**Calculated values of volume per atom, maximum atomic spin moment and density for crystals of space group P3m1**

The following table contains the calculated volume per atom, maximum atomic spin moment and density for 8 crystals of space group P3m1. All values were obtained with PBEsol in the unnamed plane-wave code.

```
crystal,volume per atom (Å³),max. spin moment of an atom (μB),density (g/cm³)
Mn2CdHgS4,23.053,4.127,4.96
Mn3Ni2PtSb3,17.382,3.603,8.94
PrSmO3,14.255,5.098,7.90
MnZn5Cd2O8,12.904,3.754,5.91
TaNbCo8Mo2,11.902,0.241,10.90
FeNiCu,10.944,2.406,9.01
Co4Cu3,10.782,1.643,9.38
VFe2N3,9.566,0.324,5.92
```

A tendency was seen for the volume per atom to be larger in crystals with a larger maximum atomic spin moment. For Co4Cu3 and TaNbCo8Mo2, the relation was reversed: Co4Cu3 had the larger maximum atomic spin moment (1.643 μB, compared with 0.241 μB), yet its volume per atom (10.782 Å³) was smaller than that of TaNbCo8Mo2 (11.902 Å³). The 3 crystals that contain manganese had a mean volume per atom of 17.780 Å³, compared with 11.490 Å³ for the remainder. With 23.053 Å³, Mn2CdHgS4 showed the largest volume per atom of all entries. At the other end, the volume per atom of VFe2N3 was 9.566 Å³.